A table of lattice parameter a and electronic permittivity for crystals of space group P4mm that contain oxygen

Collected here are 10 crystals of space group P4mm that contain oxygen together with their lattice parameter a and electronic permittivity, as calculated in the unnamed code with PBEsol.

```
crystal	a (Å)	electronic relative permittivity
CaTi2SnO6	3.7804	6.04
CaTiO3	3.8028	5.43
CsNbO3	3.8197	4.30
RbNbO3	3.8248	4.25
PbTiO3	3.8596	6.99
SrTiO3	3.8903	6.29
LiNbO3	3.8973	4.73
BaCaTi2O6	3.8976	6.14
NaNbO3	3.9172	5.41
KNbO3	3.9696	5.75
```

- Among these crystals, RbNbO3 has the lowest electronic permittivity, 4.25, and PbTiO3 the highest, 6.99.
- The lattice parameter a does not follow the electronic permittivity in any clear way here.
- The electronic permittivity follows no steady trend along LiNbO3 4.73, NaNbO3 5.41, KNbO3 5.75, RbNbO3 4.25, CsNbO3 4.30, although only one element changes, down its group.
- The mean electronic permittivity is 4.89 for the 5 crystals that contain niobium and 6.18 for those that do not.